This table holds 10 point defects in crystals that contain aluminium. The distance to the site's neighbours and change in volume per atom shown for each were calculated with PBE in VASP.

\begin{tabular}{lrrrr}
\hline
crystal & crystal structure & defect & mean distance to neighbours (Å) & change in volume (\%) \\
\hline
AlGaIn2N4 & Pm & Pb-doped, cell of 32 atoms & 2.256 & 3.494 \\
GaAl3N4 & Pm & O-doped, cell of 32 atoms & 2.025 & 1.054 \\
ZrAlB4 & Pmmm & 12.5\% Cd, +1\% biaxial strain in the (001) plane & 2.549 & 0.423 \\
AlAgSeS & R3m & As-doped, +3\% biaxial strain in the (0001) plane, cell of 28 atoms & 2.555 & 0.168 \\
TaNbAl6 & P4/mmm & 16.7\% Zn & 2.819 & 0.062 \\
AlP & wurtzite & 25\% S & 2.382 & -0.125 \\
AlNi & P4/mmm & Co-doped, −1\% biaxial strain in the (001) plane, cell of 32 atoms & 2.491 & -0.205 \\
AlGa2Sb3 & P3m1 & 12.5\% Zn & 2.655 & -0.558 \\
ScAlN2 & R-3m & Si-doped, cell of 32 atoms & 2.013 & -0.948 \\
Al2Ga2InSb5 & R3m & 20\% Ge & 2.575 & -3.976 \\
\hline
\end{tabular}

Of all entries, Pb-doped AlGaIn2N4 has the largest change in volume per atom, at 3.494 %, and Al2Ga2InSb5 with 20% Ge the smallest, at -3.976 %. The change in volume per atom and distance to the site's neighbours columns show no clear relation to each other.